Here are calculated distance to the site's neighbours, substitution energy and maximum atomic spin moment for 7 nitrogen-doped crystals. The calculations were done with PBEsol in VASP.

```
crystal  crystal structure                                                               defect  mean distance to neighbours (Å)  substitution energy (eV)  max. spin moment of an atom (μB)
LiTaO3                Cmcm                                            N-doped, cell of 30 atoms                           1.9672                       5.3                               0.5
NiO                   R-3m                                            N-doped, cell of 28 atoms                           1.9516                       2.4                               1.2
MgZnO2                R-3m  N-doped, +2.4% biaxial strain in the (0001) plane, cell of 28 atoms                           2.1351                       5.0                               0.4
GaInO3                 R32                                            N-doped, cell of 40 atoms                           1.9773                       4.7                               0.5
GeSnO4                Cmmm                                            N-doped, cell of 24 atoms                           2.0192                       4.3                               0.6
SnO2              P4_2/mnm                                            N-doped, cell of 24 atoms                           2.1081                       4.5                               0.6
SiO2              P4_2/mnm                                            N-doped, cell of 24 atoms                           1.8039                       4.6                               0.5
```

Crystals with a larger maximum atomic spin moment mostly have a lower substitution energy, though not in every case. One exception is N-doped LiTaO3: its maximum atomic spin moment is larger than that of N-doped MgZnO2 (0.5 μB against 0.4 μB), yet its substitution energy is higher (5.3 eV against 5.0 eV). Of all entries, N-doped LiTaO3 has the highest substitution energy, at 5.3 eV, and N-doped NiO has the lowest, at 2.4 eV.

The defects are neutral, and their energies are for atoms exchanged with the pure elements.